The distance to the site's neighbours and change in volume per atom of phosphorus-doped crystals

For 15 phosphorus-doped crystals I calculated the distance to the site's neighbours and change in volume per atom with LDA, running the calculations in VASP. The results are in the table that follows.

| crystal | crystal structure | defect | mean distance to neighbours (Å) | change in volume (%) |
|---|---|---|---|---|
| AlAs | wurtzite | P-doped, cell of 36 atoms | 2.38 | −0.60 |
| Zr3Si5C8 | P-4 | P-doped, cell of 32 atoms | 1.86 | −0.68 |
| Si4SnC5 | P3m1 | P-doped, cell of 40 atoms | 2.18 | 2.77 |
| Si7Ge | R3m | P-doped, cell of 32 atoms | 2.33 | −1.08 |
| GaInN2 | P3m1 | P-doped, cell of 36 atoms | 2.33 | 3.14 |
| SrNbO3 | P4/mbm | P-doped, cell of 30 atoms | 2.26 | 4.69 |
| HfSeS | P3m1 | P-doped, +1.5% biaxial strain in the (0001) plane, cell of 27 atoms | 2.54 | −1.62 |
| SiGe | Pm | P-doped, cell of 32 atoms | 2.37 | −0.52 |
| BN | wurtzite | P-doped, cell of 36 atoms | 1.78 | 5.03 |
| Si2GeSn | P-4m2 | P-doped, +2.4% biaxial strain in the (001) plane, cell of 32 atoms | 2.38 | −0.97 |
| Cd3HgTe3Se | R3m | P-doped, cell of 32 atoms | 2.47 | −1.14 |
| Zn4SeS3 | P3m1 | P-doped, cell of 32 atoms | 2.28 | −0.05 |
| Zn8SeS7 | P3m1 | P-doped, cell of 48 atoms | 2.27 | −0.03 |
| Zn5CdTe3S3 | P3m1 | P-doped, cell of 36 atoms | 2.29 | −2.75 |
| CdSe | zinc blende | P-doped, cell of 32 atoms | 2.46 | −0.94 |

On the whole, the change in volume per atom is smaller where the distance to the site's neighbours is larger, though not in every case. The tendency does not hold for P-doped GaInN2 and P-doped Zr3Si5C8. The distance to the site's neighbours of P-doped GaInN2 is 2.33 Å and that of P-doped Zr3Si5C8 is 1.86 Å, but the change in volume per atom of P-doped GaInN2, 3.14 %, is larger than the −0.68 % of P-doped Zr3Si5C8.

The same kind of exception occurs with P-doped CdSe and P-doped Zn5CdTe3S3. Although P-doped CdSe has a larger distance to the site's neighbours (2.46 Å, versus 2.29 Å for P-doped Zn5CdTe3S3), its change in volume per atom is larger, namely −0.94 % versus −2.75 %. Of the crystals in the table, 3 contain cadmium. Their mean change in volume per atom is −1.61 %, while the others average 0.84 %. I find almost the same distance to the site's neighbours for P-doped SrNbO3 and P-doped Zn4SeS3, 2.26 Å against 2.28 Å, while the change in volume per atom differs clearly: 4.69 % against −0.05 %. The change in volume per atom ranges from −2.75 % for P-doped Zn5CdTe3S3 to 5.03 % for P-doped BN.